Calculated elastic constant C12, longitudinal speed of sound and Poisson's ratio of crystals with the cubic perovskite structure

The table lists the elastic constant C12, longitudinal speed of sound and Poisson's ratio of 7 crystals with the cubic perovskite structure, calculated with MACE-MPA-0 in MACE. The column for mean atomic mass is derived from the formula alone.

| crystal | C12 (GPa) | longitudinal speed of sound (km/s) | Poisson's ratio | mean atomic mass (u) |
|---|---|---|---|---|
| CsSnCl3 | 8.9 | 3.326 | 0.283 | 71.6 |
| SrHfSe3 | 36.0 | 4.078 | 0.317 | 100.6 |
| SrHfS3 | 38.0 | 5.028 | 0.283 | 72.5 |
| CsSbO3 | 52.9 | 5.252 | 0.195 | 60.5 |
| RbAsO3 | 56.5 | 6.169 | 0.163 | 41.7 |
| NaSbO3 | 57.9 | 7.405 | 0.226 | 38.5 |
| SrHfO3 | 79.2 | 6.344 | 0.249 | 62.8 |

Crystals with a higher mean atomic mass mostly have a higher Poisson's ratio as well, though not without exception. The tendency does not hold for CsSbO3 and NaSbO3. With 60.5 u against 38.5 u, CsSbO3 leads in mean atomic mass, while its Poisson's ratio of 0.195 is lower than the 0.226 of NaSbO3. Of all entries, SrHfSe3 has the highest Poisson's ratio, 0.317, and RbAsO3 the lowest, 0.163.